## Results for crystals of space group P3m1 that contain carbon: band gaps

Listed here are band gaps for 13 crystals of space group P3m1 that contain carbon. The values were obtained from calculations with optB88-vdW in SIESTA. The calculations were performed on structures relaxed in advance with PBE. The mean atomic mass is not a calculated result. It follows directly from the chemical formula.

| crystal | band gap (eV) | mean atomic mass (u) |
|---|---|---|
| Si2PbC3 | 0.51 | 49.9 |
| HfMoCN | 0.00 | 75.1 |
| Ti2Mo2CN3 | 0.00 | 42.7 |
| TiSi2C3 | 0.97 | 23.3 |
| TiMoC2 | 0.00 | 42.0 |
| Si2GeC3 | 1.48 | 27.5 |
| TiMoCN | 0.00 | 42.5 |
| Si5SnC6 | 0.98 | 27.6 |
| Si2SnC3 | 0.86 | 35.2 |
| HfSiC2 | 0.91 | 57.6 |
| Si5GeC6 | 1.86 | 23.8 |
| HfSi5C6 | 1.08 | 32.6 |
| Si5PbC6 | 0.26 | 35.0 |

The band gap decreases steadily down the group in the series Si2GeC3 1.48 eV, Si2SnC3 0.86 eV, Si2PbC3 0.51 eV, in which only one element is varied. Crystals with a higher mean atomic mass mostly have a smaller band gap.

One exception is given by HfSiC2 and TiMoC2, with values of mean atomic mass of 57.6 u and 42.0 u and values of band gap of 0.91 eV and 0.00 eV. Here the crystal with the higher mean atomic mass, HfSiC2, has the larger band gap. A further exception is given by Si2PbC3 and TiMoCN: the mean atomic mass of Si2PbC3 is higher (49.9 u against 42.5 u), yet its band gap is larger (0.51 eV against 0.00 eV). Among the listed crystals, 4 contain molybdenum. Their mean band gap is 0.00 eV, compared with 0.99 eV for the rest.